Crystals of three elements compared by densities of states near the Fermi level

Calculations with r2SCAN in VASP 6.6.1 give the densities of states near the Fermi level of the 13 crystals of three elements collected in the table. The geometries were not relaxed with the method used here but beforehand with PBE. Note the difference in kind: the mean atomic mass comes from the formula, not from the calculations.

```
crystal            DOS within 0.2 eV of the Fermi level (states/eV per atom)  mean atomic mass (u)
CdIBr (P4/nmm)                                                         0.072                106.40
WSiGe (I4mm)                                                           0.123                 94.85
Al4CuAg (P4/mmm)                                                       0.287                 46.56
HfAlN (P31m)                                                           0.288                 73.16
TiVSi4 (F222)                                                          0.318                 35.19
VRe3P4 (Pmm2)                                                          0.365                 91.68
CoCuSi2 (Pmn2_1)                                                       0.372                 44.66
HgPtPb4 (I422)                                                         0.396                204.08
CeIn5Rh (P4/mmm)                                                       0.491                116.73
Zr2Al3In3 (P-4m2)                                                      0.494                 75.98
Ni3Ag3Sn2 (P-4m2)                                                      0.504                 92.14
Mn2AlC2 (Cmmm)                                                         0.599                 32.18
La2InNi2 (P4/mbm)                                                      0.664                102.01
```

Knowing the density of states near the Fermi level of a crystal in this table tells us little about its mean atomic mass. No crystal in the table exceeds La2InNi2 in density of states near the Fermi level, which reaches 0.664 states/eV per atom there, and none falls below CdIBr, at 0.072 states/eV per atom. The 3 crystals that contain indium have a mean density of states near the Fermi level of 0.550 states/eV per atom, the others one of 0.332 states/eV per atom.